# Density and mean nearest-neighbour distance of crystals that contain oxygen: calculated values

In the table that follows, 7 crystals that contain oxygen are listed together with their density and mean nearest-neighbour distance. These values were not measured but calculated, with SevenNet-0 in SevenNet.

```
crystal               density (g/cm³)  mean nearest-neighbour distance (Å)
MoSnO4 (Cmmm)                    6.22                                2.045
K2La2Zr3SnO12 (I4mm)             5.42                                2.232
ZrSiO4 (C222_1)                  2.35                                1.744
BaSrFeBiO6 (F-43m)               6.77                                2.222
LiNbO3 (R32)                     3.85                                1.975
Li8SnO6 (R-3)                    3.29                                1.955
BPO4 (P3_121)                    2.94                                1.483
```

In most cases, a crystal with a higher density than another also had a larger mean nearest-neighbour distance. An exception was found in MoSnO4 and K2La2Zr3SnO12. Although the density was higher for MoSnO4 (6.22 g/cm³) than for K2La2Zr3SnO12 (5.42 g/cm³), the mean nearest-neighbour distance of MoSnO4 was smaller: 2.045 Å against 2.232 Å. The highest density in the table was that of BaSrFeBiO6, 6.77 g/cm³, and the lowest was that of ZrSiO4, 2.35 g/cm³.